Listed here are the distance to the site's neighbours, substitution energy, gap between filled and empty levels and maximum atomic spin moment of 8 point defects in crystals that contain oxygen, each value calculated with PBEsol in the unnamed plane-wave code.

```
crystal    crystal structure                      defect  mean distance to neighbours (Å)  substitution energy (eV)  gap between filled and empty levels (eV)  max. spin moment of an atom (μB)
La2MgGeO6                R-3  Al-doped, cell of 40 atoms                             1.90                    -1.214                                      0.00                               0.1
Lu3GaO6                  R-3  Cd-doped, cell of 40 atoms                             2.19                     4.271                                      0.00                               0.1
SrBi2O6                P-31m  Ti-doped, cell of 27 atoms                             1.97                    -4.615                                      0.00                               0.1
AlAsN2O                   Cc  Cd-doped, cell of 30 atoms                             2.14                     6.057                                      0.04                               0.2
TiO2                I4_1/amd  Na-doped, cell of 54 atoms                             2.28                     9.258                                      0.75                               0.3
Ba3V2O8                 R-3m  Zr-doped, cell of 26 atoms                             1.95                     2.112                                      0.31                               0.4
PbO2                    Pa-3  Al-doped, cell of 48 atoms                             1.95                    -3.305                                      0.00                               0.5
TaNbO5                    Pm   N-doped, cell of 28 atoms                             1.98                     5.293                                      0.57                               0.6
```

Crystals with a larger gap between filled and empty levels mostly have a higher substitution energy as well. One deviation concerns Zr-doped Ba3V2O8 and Cd-doped Lu3GaO6: with 0.31 eV against 0.00 eV, Zr-doped Ba3V2O8 has the larger gap between filled and empty levels, yet its substitution energy, 2.112 eV, is lower than the 4.271 eV of Cd-doped Lu3GaO6.

For the neutral defects listed, the energies are relative to the pure elements, with which atoms are exchanged.